**Results for films that contain silicon: mean nearest-neighbour distance and surface energy**

For each of 15 films that contain silicon, the table lists the mean nearest-neighbour distance and surface energy. These are computed values, obtained with PET-OMat-S as implemented in UPET 0.3.1.

| crystal | crystal structure | film | mean nearest-neighbour distance (Å) | surface energy (J/m²) |
|---|---|---|---|---|
| SrCaSi(010) | Pnma | 9.8 Å | 3.00 | 0.63 |
| Si3C(11-20) | R3m | 6.8 Å | 1.99 | 0.92 |
| Pd2SiGe(010) | P2_1/m | 3.5 Å | 2.39 | 0.93 |
| LaIrSi3(100) | I4mm | 8.5 Å | 2.53 | 1.20 |
| NiPdSiGe(010) | Pmc2_1 | 17.8 Å | 2.38 | 1.34 |
| ZnSiN2(11-20) | R-3m | 8.5 Å | 1.86 | 1.37 |
| HfTiSi2Ge2(110) | F222 | 6.5 Å | 2.51 | 1.43 |
| Si2C(11-20) | P3m1 | 4.8 Å | 1.93 | 1.45 |
| NiPtSi(110) | I-4m2 | 3.9 Å | 2.37 | 1.54 |
| TiSi2(001) | Fddd | 6.4 Å | 2.53 | 1.72 |
| TaSiGe(010) | Fdd2 | 6.5 Å | 2.62 | 1.74 |
| CoNiSiGe(010) | Pmn2_1 | 16.0 Å | 2.32 | 1.85 |
| TiSiC2(11-20) | P3m1 | 8.0 Å | 1.90 | 1.86 |
| W2MoSi6(110) | I4/mmm | 4.5 Å | 2.52 | 2.05 |
| MnCo2Si(110) | Heusler | 7.9 Å | 2.38 | 2.14 |

No crystal in the table exceeds the mean nearest-neighbour distance of SrCaSi(010), which is 3.00 Å, and none falls below that of ZnSiN2(11-20), which is 1.86 Å. We see no clear connection between the mean nearest-neighbour distance and the surface energy of these crystals. Although Pd2SiGe(010) and NiPtSi(110) agree closely in mean nearest-neighbour distance (2.39 Å, 2.37 Å), they differ clearly in surface energy (0.93 J/m², 1.54 J/m²).